Longitudinal speed of sound, Poisson's ratio, bulk modulus and transverse speed of sound for a set of crystals that contain strontium

The following table gives the calculated longitudinal speed of sound, Poisson's ratio, bulk modulus and transverse speed of sound for each of 8 crystals that contain strontium. All values were obtained with PET-MAD-S 1.6 in UPET.

```
crystal      structure  longitudinal speed of sound (km/s)  Poisson's ratio  bulk modulus (GPa)  transverse speed of sound (km/s)
SrPbF4            R-3m                                4.32             0.32                  74                              2.21
Sr2Au3PdGe4       C222                                3.38             0.34                  71                              1.66
BaSrSi12          Amm2                                6.28             0.22                  71                              3.74
Ba3SrSi8           R32                                4.87             0.26                  54                              2.79
BaSrSi4           P2/m                                4.99             0.24                  51                              2.92
SrCdSi           P-6m2                                4.29             0.22                  45                              2.57
SrSi2             Pnma                                4.81             0.25                  40                              2.78
SrAgSeBr        P4/nmm                                3.10             0.34                  36                              1.54
```

A general tendency may be observed here: the higher the Poisson's ratio, the lower, as a rule, the transverse speed of sound. One exception is Ba3SrSi8. Its Poisson's ratio of 0.26 exceeds the 0.22 of SrCdSi, while its transverse speed of sound, at 2.79 km/s, is higher than that of SrCdSi, at 2.57 km/s. If we separate the 5 crystals that contain silicon from the rest, we find a mean Poisson's ratio of 0.24 for them and of 0.33 for the others.